## Crystals of space group P2_1/m that contain sulfur: calculated band gap, lattice parameter c and lattice parameter b

This table holds calculated values, not measured ones: the band gap, lattice parameter c and lattice parameter b of 8 crystals of space group P2_1/m that contain sulfur, obtained with PBE in Quantum ESPRESSO 7.5.

\begin{tabular}{lrrr}
\hline
crystal & band gap (eV) & c (Å) & b (Å) \\
\hline
SrSO3 & 4.484 & 6.44 & 5.3324 \\
PbSO3 & 3.185 & 6.53 & 5.4196 \\
LaLuS3 & 1.905 & 8.49 & 4.2517 \\
Sn3S2 & 0.000 & 8.85 & 4.0673 \\
BaCSNCl & 4.121 & 8.97 & 4.6639 \\
Cd2SnS3 & 0.164 & 9.74 & 3.9859 \\
ZrTiS4 & 0.625 & 10.03 & 3.7328 \\
Cs2Na2TeS & 2.051 & 10.18 & 5.0928 \\
\hline
\end{tabular}

I find the largest band gap for SrSO3, 4.484 eV, and the smallest for Sn3S2, 0.000 eV. As a tendency, the lattice parameter b and the band gap rise together in this table. Compare Sn3S2 with ZrTiS4. Although Sn3S2 has the larger lattice parameter b, 4.0673 Å against 3.7328 Å, its band gap of 0.000 eV is smaller than that of ZrTiS4, 0.625 eV.